**Silver-doped crystals: distance to the site's neighbours, change in volume per atom and gap between filled and empty levels**

Here we look at 10 silver-doped crystals. Their distance to the site's neighbours, change in volume per atom and gap between filled and empty levels were calculated with PBEsol, using VASP, and are given in the table.

| crystal | crystal structure | defect | mean distance to neighbours (Å) | change in volume (%) | gap between filled and empty levels (eV) |
|---|---|---|---|---|---|
| NaI | rock salt | Ag-doped, cell of 32 atoms | 3.07 | -1.3 | 2.84 |
| Cd5TeSe4 | Imm2 | Ag-doped, cell of 30 atoms | 2.59 | -0.8 | 0.00 |
| CsCdBr3 | P6_3/mmc | Ag-doped, cell of 30 atoms | 2.75 | -0.2 | 0.23 |
| Mg2SiSnN4 | I-4 | Ag-doped, cell of 32 atoms | 2.22 | 0.9 | 0.00 |
| PtS | P4_2/mmc | Ag-doped, cell of 32 atoms | 2.42 | 1.2 | 0.00 |
| AlCuO2 | P6_3/mmc | Ag-doped, cell of 32 atoms | 2.00 | 1.3 | 1.82 |
| MgZnO2 | P3m1 | Ag-doped, cell of 36 atoms | 2.19 | 1.6 | 0.00 |
| ZnBe3Te4 | R3m | Ag-doped, cell of 32 atoms | 2.66 | 1.9 | 0.00 |
| Mg4ZnO5 | C2/m | Ag-doped, cell of 30 atoms | 2.25 | 2.5 | 0.18 |
| Na2LiAlH6 | Fm-3m | Ag-doped, cell of 40 atoms | 1.93 | 3.1 | 0.98 |

Comparing the gap between filled and empty levels with the change in volume per atom does not show a clear pattern for these crystals.